Below are 9 crystals that contain nitrogen, each with its effective electron mass and minimum direct gap as calculated with PBEsol+D3 in SIESTA. A relaxation with PBEsol precedes these calculations and supplies the crystal structures.

| crystal | electron mass (mₑ) | minimum direct gap (eV) |
|---|---|---|
| Al2GaP2N (Cm) | 0.35 | 0.4 |
| Sn3N4 (Fd-3m) | 0.08 | 0.5 |
| Ga5InN6 (R3) | 0.14 | 1.4 |
| SiGe5N8 (R-3m) | 0.40 | 2.1 |
| Ge3N4 (Fd-3m) | 0.39 | 2.1 |
| GaAlN2 (P3m1) | 0.23 | 2.9 |
| Si3N4 (Fd-3m) | 0.37 | 3.2 |
| InB3N4 (P-43m) | 0.87 | 3.4 |
| LiPN2 (I-42d) | 0.44 | 4.5 |

Crystals with a larger effective electron mass mostly have a larger minimum direct gap as well. Counter to this tendency, the minimum direct gap of Al2GaP2N (0.4 eV) is smaller than that of Ga5InN6 (1.4 eV), even though the effective electron mass of Al2GaP2N is larger (0.35 mₑ vs 0.14 mₑ). Sn3N4 marks the lower end of the effective electron mass values with 0.08 mₑ, and InB3N4 the upper end with 0.87 mₑ. With only one element exchanged down its group, the effective electron mass changes direction along the way: Si3N4 0.37 mₑ, Ge3N4 0.39 mₑ, Sn3N4 0.08 mₑ.